Electron affinity, band gap and ionisation energy across films that contain aluminium

For 8 films that contain aluminium, the electron affinity, band gap and ionisation energy given here were computed with HSE03, using VASP 6.6.1. Atomic positions and cells were taken from a prior relaxation with PBE.

```
crystal            crystal structure                    film  electron affinity (eV)  band gap (eV)  ionisation energy (eV)
Al2In2AsP3(11-20)                  –  8 Å, As at the surface                     3.8           1.93                    5.71
AlAs(10-10)                 wurtzite                   3.5 Å                     3.0           3.00                    6.00
Al5As2P3(11-20)                  R3m                   5.9 Å                     5.0           0.81                    5.80
AlAgSeS(010)                      Cc                  12.5 Å                     3.9           2.47                    6.34
AlBN2(11-20)                     R3m                   4.3 Å                     3.5           1.92                    5.44
AlIn2Sb2As(11-20)               P3m1                   9.0 Å                     3.9           1.28                    5.14
Al5As3P2(11-20)                  R3m                   8.0 Å                     4.1           1.75                    5.86
Al2AsP(11-20)                    R3m                   4.0 Å                     3.6           2.64                    6.21
```

No crystal here exceeds AlAs(10-10) in band gap, and none falls below Al5As2P3(11-20), whose value of 0.81 eV compares with 3.00 eV for AlAs(10-10). On the whole, the electron affinity runs against the band gap. Where the band gap is larger, the electron affinity is usually smaller. Not every pair follows it, however. For AlAgSeS(010) the band gap is 2.47 eV and for AlBN2(11-20) it is 1.92 eV, so AlAgSeS(010) has the larger band gap, but its electron affinity of 3.9 eV is larger than the 3.5 eV found for AlBN2(11-20).